I calculated the surface energy and band gap of 12 films with (001) faces with r2SCAN, using GPAW 26.7.0, and collected the results in the following table.

```
crystal        crystal structure    film  surface energy (J/m²)  band gap (eV)
WMo(001)                    Imma   8.9 Å                  3.266          0.000
NiSi(001)                   Pnma  11.0 Å                  2.062          0.000
NbC(001)               rock salt   6.7 Å                  1.547          0.000
CoIrSiGe(001)               P2_1   9.4 Å                  1.427          0.000
PdPtAs4(001)              P2_1/c   6.0 Å                  0.899          0.282
TiO2(001)                 P2_1/c   5.0 Å                  0.836          3.198
LuVO4(001)                I4_1/a   5.5 Å                  0.832          3.355
SrS(001)               rock salt  14.9 Å                  0.458          2.964
NaBF4(001)                  Cmcm   3.4 Å                  0.186          8.506
KHgSe(001)                  C2/m  21.7 Å                  0.169          1.068
KSbS2(001)                  C2/c   5.8 Å                  0.151          1.705
MgInBr3(001)                Pnma  15.1 Å                  0.074          2.280
```

I found that a higher surface energy usually went together with a smaller band gap. An exception to this was TiO2(001): its surface energy (0.836 J/m²) was higher than that of KHgSe(001) (0.169 J/m²), but its band gap (3.198 eV) was larger than that of KHgSe(001) (1.068 eV). WMo(001) had the highest surface energy of all the crystals, 3.266 J/m², whereas the surface energy of MgInBr3(001) was the lowest, 0.074 J/m².